# Calculated maximum shift of a host atom, maximum gap near the Fermi level and defect formation energy for point defects in crystals that contain sulfur

Here is a table of 6 point defects in crystals that contain sulfur with their maximum shift of a host atom, maximum gap near the Fermi level and defect formation energy, all calculated with r2SCAN+D3(BJ) in GPAW 26.7.0.

| crystal | crystal structure | defect | max. shift of a host atom (Å) | max. gap near the Fermi level (eV) | defect formation energy (eV) |
|---|---|---|---|---|---|
| Sn4Se7S | Pm | Sn vacancy (site 1 of 4), cell of 23 atoms | 2.125 | 0.495 | 3.1 |
| W2Se3S | C2/m | Se vacancy (site 3 of 3), cell of 23 atoms | 0.090 | 0.502 | 3.1 |
| HfPtSe2S2 | Pm | Pt-on-Hf antisite, cell of 24 atoms | 0.253 | 0.822 | 3.6 |
| ZrHfSe2S2 | Pm | H interstitial, cell of 25 atoms | 0.146 | 0.890 | 0.9 |
| SnSeS | P6_3mc | H interstitial, cell of 25 atoms | 0.268 | 0.902 | 0.7 |
| HfSnS4 | P-3m1 | Sn-on-Hf antisite, cell of 24 atoms | 0.022 | 0.435 | 4.4 |

The highest defect formation energy in the table belongs to the Sn-on-Hf antisite in HfSnS4 (4.4 eV), and the lowest to the H interstitial in SnSeS (0.7 eV). Crystals with a larger maximum gap near the Fermi level tend to have a lower defect formation energy, though this is a tendency rather than a strict rule. The trend does not hold everywhere. The Pt-on-Hf antisite in HfPtSe2S2 has a larger maximum gap near the Fermi level than the Sn vacancy in Sn4Se7S (0.822 eV vs. 0.495 eV), and still its defect formation energy (3.6 eV) is higher than that of the Sn vacancy in Sn4Se7S (3.1 eV). For clarity, these are neutral defects, and the energies assume atoms are exchanged with the pure elements.